# Computed band gap on the k-point mesh and maximum atomic spin moment of crystals that contain oxygen

Calculations with r2SCAN in VASP 6.6.1 gave the band gap on the k-point mesh and maximum atomic spin moment of 9 crystals that contain oxygen, which are listed in the table. The crystal structures had been relaxed with PBE+U before these calculations. Gaps under 0.1 eV are given as zero.

| crystal | structure | gap on the k-point mesh (eV) | max. spin moment of an atom (μB) |
|---|---|---|---|
| CaVTlO4 | P2_12_12_1 | 2.7 | 0.0 |
| Li4Ni3TeO8 | R-3m | 0.9 | 1.6 |
| KVMo2O8 | C2/m | 0.8 | 1.8 |
| CaCrSiO5 | C2/c | 0.0 | 2.2 |
| Sr4Cr6SO16 | C2 | 0.5 | 2.8 |
| Na2MgMn3O8 | R-3m | 1.6 | 3.0 |
| ZnCr4FeO8 | Cm | 0.7 | 3.6 |
| BaLa2Mn2O7 | Cmcm | 0.0 | 3.8 |
| Li3FeAs2O8 | C2/c | 1.9 | 4.2 |

The band gap on the k-point mesh and the maximum atomic spin moment showed no clear relation in this table. The largest maximum atomic spin moment in the table belonged to Li3FeAs2O8 (4.2 μB), the smallest to CaVTlO4 (0.0 μB).